## Point defects in crystals that contain aluminium: calculated defect formation energy and maximum shift of a host atom

I ran PBE calculations in VASP for 9 point defects in crystals that contain aluminium, and the table below gives the defect formation energy and maximum shift of a host atom that came out of them.

```
crystal,crystal structure,defect,defect formation energy (eV),max. shift of a host atom (Å)
TiTa2NbAl12,Pmmm,"Al-on-Ta antisite, cell of 32 atoms",2.15,0.046
Al2Cd,I4/mmm,"Al-on-Cd antisite, cell of 27 atoms",-0.31,0.050
Ti4Al11Ni,P4mm,"Al vacancy (site 7 of 7), cell of 31 atoms",1.94,0.077
Mg2AlGa3O8,Cm,"Mg-on-Ga antisite (4-fold site), cell of 28 atoms",0.19,0.095
Sc6AlInN8,P2/m,"Sc vacancy (site 1 of 4), cell of 31 atoms",9.11,0.134
AlGaPN,R3m,"Ga-on-P antisite, cell of 28 atoms",2.81,0.203
BaAl5O9,P6_3/mmc,"Al vacancy (4-fold site), cell of 29 atoms",12.44,0.298
Al3InSb2AsP,Pmm2,"In-on-P antisite, cell of 32 atoms",2.30,0.351
GaAl3N4,Pmc2_1,"H interstitial, cell of 33 atoms",3.22,0.533
```

The largest maximum shift of a host atom belongs to the H interstitial in GaAl3N4 and the smallest maximum shift of a host atom belongs to the Al-on-Ta antisite in TiTa2NbAl12, with values of 0.533 Å and 0.046 Å. The defect formation energy follows the maximum shift of a host atom fairly well, in the sense that crystals whose maximum shift of a host atom is larger mostly have a higher defect formation energy too. An example that does not follow the pattern is the In-on-P antisite in Al3InSb2AsP, whose maximum shift of a host atom of 0.351 Å exceeds the 0.134 Å of the Sc vacancy in Sc6AlInN8, while the defect formation energy of the In-on-P antisite in Al3InSb2AsP (2.30 eV) is lower than that of the Sc vacancy in Sc6AlInN8 (9.11 eV). These are neutral defects, and their energies assume the atoms are exchanged with the pure elements.